Ionisation energy, band gap and electron affinity in films that contain hydrogen

We use GPAW 26.7.0 to calculate, with HSE06@PBE, the ionisation energy, band gap and electron affinity of 10 films that contain hydrogen. The table collects the results. The structures come from an earlier relaxation with PBE.

| crystal | crystal structure | film | ionisation energy (eV) | band gap (eV) | electron affinity (eV) |
|---|---|---|---|---|---|
| Si4H(111) | – | 13 Å, H-capped, H at the surface | 5.104 | 1.6 | 3.48 |
| Cs3HBr2(11-20) | P-6m2 | 7.3 Å | 4.188 | 3.1 | 1.09 |
| MgH2(001) | rutile | 6.0 Å | 6.383 | 4.6 | 1.76 |
| Rb5H4Cl(001) | I4/mmm | 9.3 Å | 4.267 | 3.5 | 0.80 |
| Mg2HF3(100) | – | 9 Å, H at the surface | 7.415 | 5.7 | 1.75 |
| InHO2(110) | Pmn2_1 | 13.6 Å | 7.803 | 2.8 | 4.98 |
| CsRbH2(11-20) | R-3m | 8.8 Å | 3.778 | 3.0 | 0.79 |
| RbH(001) | rock salt | 12.1 Å | 4.260 | 3.6 | 0.67 |
| SrH2(311) | fluorite | 10.6 Å | 4.549 | 2.8 | 1.73 |
| Na3HF2(100) | C2/m | 5.0 Å | 5.074 | 4.1 | 0.93 |

The electron affinity ranges from 0.67 eV for RbH(001) to 4.98 eV for InHO2(110). Where the electron affinity is larger, the ionisation energy tends to be higher too. Compare Si4H(111) and Mg2HF3(100). The electron affinity of Si4H(111) is larger, 3.48 eV against 1.75 eV, but its ionisation energy is lower: 5.104 eV against 7.415 eV. On average, the electron affinity is 0.75 eV for the 3 crystals that contain rubidium and 2.25 eV for the others. MgH2(001) and SrH2(311) have nearly the same electron affinity, 1.76 eV and 1.73 eV, yet their ionisation energy differs clearly: 6.383 eV against 4.549 eV.